### Table of density and volume per atom for crystals that contain tin

This table collects the density and volume per atom of 8 crystals that contain tin. The values come from PBEsol calculations carried out in VASP. The column of mean atomic mass derives from composition alone.

| crystal | structure | mean atomic mass (u) | density (g/cm³) | volume per atom (Å³) |
|---|---|---|---|---|
| MnSnPN | P3m1 | 54.66 | 5.655 | 16.050 |
| BaSn3 | Cu3Au type | 123.37 | 7.037 | 29.110 |
| Lu4CoSn8 | Pmm2 | 131.42 | 9.428 | 23.146 |
| Co3SnC | Pm-3m | 61.50 | 9.368 | 10.902 |
| V2GeSnH2 | Pmm2 | 49.21 | 7.213 | 11.328 |
| TaSn2BiO6 | Amm2 | 72.33 | 7.436 | 16.152 |
| ZnCu2SnTeSe2S | P1 | 78.60 | 5.664 | 23.043 |
| TiSn3TeSe3S4 | R3m | 74.73 | 5.041 | 24.617 |

The largest volume per atom in the table belongs to BaSn3 (29.110 Å³), the smallest to Co3SnC (10.902 Å³). Crystals with a higher mean atomic mass tend to have a larger volume per atom as well. Compare Lu4CoSn8 and BaSn3. The mean atomic mass is higher for Lu4CoSn8 (131.42 u) than for BaSn3 (123.37 u), while the volume per atom is smaller for Lu4CoSn8 (23.146 Å³) than for BaSn3 (29.110 Å³).